VASP calculations at the PBEsol level provide the minimum optical phonon frequency, Grüneisen parameter and elastic constant C13 listed here for 8 crystals that contain nitrogen.

| crystal | structure | min. optical phonon at Γ (cm⁻¹) | Grüneisen parameter at 300 K | C13 (GPa) |
|---|---|---|---|---|
| ZrTiN2 | R-3m | 178.63 | 1.8 | 191.8 |
| AlGa2N3 | I-4m2 | 172.41 | 0.8 | 151.1 |
| InAlN2 | I-42d | 146.02 | 0.7 | 136.4 |
| GaInN2 | I-42d | 137.57 | 0.8 | 131.1 |
| VRuN | P4/nmm | 133.36 | 2.1 | 215.1 |
| InBPN | P3m1 | 126.56 | 0.8 | 55.6 |
| Al2GaAsN2 | I-4m2 | 117.02 | 0.5 | 110.9 |
| Al2InAs2N | I-4m2 | 53.35 | 0.7 | 65.7 |

Crystals with a higher elastic constant C13 mostly have a larger Grüneisen parameter as well. Against the tendency, InAlN2 has a higher elastic constant C13 than InBPN (136.4 GPa against 55.6 GPa) and still a Grüneisen parameter that is smaller, 0.7 against 0.8. Grüneisen parameter ranges from 0.5 for Al2GaAsN2 to 2.1 for VRuN. Grüneisen parameter averages 0.7 among the 4 crystals that contain aluminium and 1.4 among the others.